**Computed density, volume per atom and formation energy of crystals that contain sulfur**

For 7 crystals that contain sulfur, the table gives the density, volume per atom and formation energy. The values come from calculations with WC, carried out in SIESTA. The mean atomic mass is not a result of the calculations. It follows directly from the formula.

```
crystal,structure,density (g/cm³),volume per atom (Å³),mean atomic mass (u),formation energy (eV/atom)
Pb4Te2SeS,P4/mmm,8.05,30.8,149.38,-0.458
Hg5SeS4,Cm,7.60,26.4,121.02,-0.297
KLaSn2S6,P4/mmm,4.00,25.2,60.78,-0.961
CdCuS2,C2/m,5.41,18.4,60.02,-0.307
Sr2SO,Pmma,4.31,21.5,55.82,-2.467
Zr2HfVS8,C222,4.32,21.4,55.70,-1.331
MgSc2S4,spinel,2.69,21.4,34.64,-1.930
```

The volume per atom is largest for Pb4Te2SeS (30.8 Å³). It is smallest for CdCuS2 (18.4 Å³). Where the mean atomic mass is higher, the volume per atom is usually larger too. CdCuS2 and Zr2HfVS8 form an exception. The mean atomic mass of CdCuS2 (60.02 u) is higher than that of Zr2HfVS8 (55.70 u). Even so, the volume per atom of CdCuS2 (18.4 Å³) is smaller than that of Zr2HfVS8 (21.4 Å³). Similar mean atomic masses need not mean similar volumes per atom. For KLaSn2S6 and CdCuS2 the mean atomic mass is 60.78 u and 60.02 u, while the volume per atom is 25.2 Å³ and 18.4 Å³.